### Table of maximum shift of a host atom and defect formation energy for point defects in crystals that contain nitrogen

Below are maximum shift of a host atom and defect formation energy of 10 point defects in crystals that contain nitrogen. All values were calculated in VASP 6.6.1 with PBEsol.

```
crystal,crystal structure,defect,max. shift of a host atom (Å),defect formation energy (eV)
AlSnHN2,P-6m2,"H vacancy, cell of 29 atoms",0.15,0.48
TaNbN2,Pmma,"Nb vacancy, cell of 31 atoms",0.09,1.94
ZrHfN2,P4/mmm,"Hf vacancy, −0.8% biaxial strain in the (001) plane, cell of 31 atoms",0.09,2.91
Ba2H3NO6,P-62m,"H vacancy, cell of 23 atoms",0.16,3.06
Sc3AlN4,P2/m,"N vacancy (site 5 of 6), cell of 31 atoms",0.07,4.02
TaN,P-62m,"Ta vacancy (6-fold site), cell of 35 atoms",0.10,4.04
Mg2SiSnN4,I-4,"Mg-on-Si antisite, cell of 40 atoms",0.27,5.89
Y2Sc3InN6,C2/m,"In-on-Y antisite, cell of 24 atoms",0.06,4.05
ZrHf3N4,Pmmm,"Hf vacancy (site 1 of 2), cell of 31 atoms",0.07,2.79
BN,wurtzite,"Li interstitial, +1.5% biaxial strain in the (0001) plane, cell of 37 atoms",0.11,6.99
```

The maximum shift of a host atom ranges from 0.06 Å for the In-on-Y antisite in Y2Sc3InN6 to 0.27 Å for the Mg-on-Si antisite in Mg2SiSnN4. The maximum shift of a host atom does not follow the defect formation energy in any clear way here. The energies given are for neutral defects, taking the pure elements as the source and sink of atoms.